**Results for crystals of three elements: calculated Debye temperature, formation energy, longitudinal speed of sound and bulk modulus**

Listed below are the Debye temperature, formation energy, longitudinal speed of sound and bulk modulus of 16 crystals of three elements, as obtained from calculations at the MACE-MPA-0 level with MACE 0.3.16.

```
crystal    structure  elastic Debye temperature (K)  formation energy (eV/atom)  longitudinal speed of sound (km/s)  bulk modulus (GPa)
Ag3Au3Sn2      P-6m2                            123                      −0.058                                2.72                74.6
GdTlHg      P6_3/mmc                            150                      −0.322                                2.53                47.2
InPbSe2       P4/mmm                            176                      −0.487                                3.16                46.5
BaPO3         P2_1/c                            253                      −2.791                                3.84                37.0
CoCu2Ag       P6/mmm                            283                       0.543                                4.27                88.1
Hf5Si4N         R-3m                            287                      −0.711                                4.58               141.7
Ti2SiC          Pmm2                            308                      −0.324                                5.98               124.4
Ga3SbP2         Imm2                            329                      −0.320                                5.04                67.7
CoAgRu2         Pmmm                            345                       0.493                                4.97               177.2
Nb2FePt3        R-3m                            360                      −0.333                                4.97               211.1
Li2ZnO2       P2_1/c                            468                      −1.705                                5.85                71.0
Ti2N2O        I4/mmm                            477                      −2.057                                7.89               148.3
VCrNi8          P4/m                            491                      −0.096                                6.20               204.3
TiCrC           P3m1                            583                      −0.393                                7.45               193.3
TaMo7N8         P3m1                            628                      −0.454                                7.73               370.9
Al3PN2        Cmc2_1                            656                      −1.059                                8.84               142.0
```

Al3PN2 shows the highest longitudinal speed of sound in the set, 8.84 km/s, while the lowest longitudinal speed of sound, 2.53 km/s, is found for GdTlHg. The data suggest a general tendency: where the longitudinal speed of sound is higher, the Debye temperature is usually higher too. One departure from the trend concerns Ti2SiC and Nb2FePt3. With 5.98 km/s against 4.97 km/s, Ti2SiC has the higher longitudinal speed of sound, but its Debye temperature (308 K) is lower than that of Nb2FePt3 (360 K).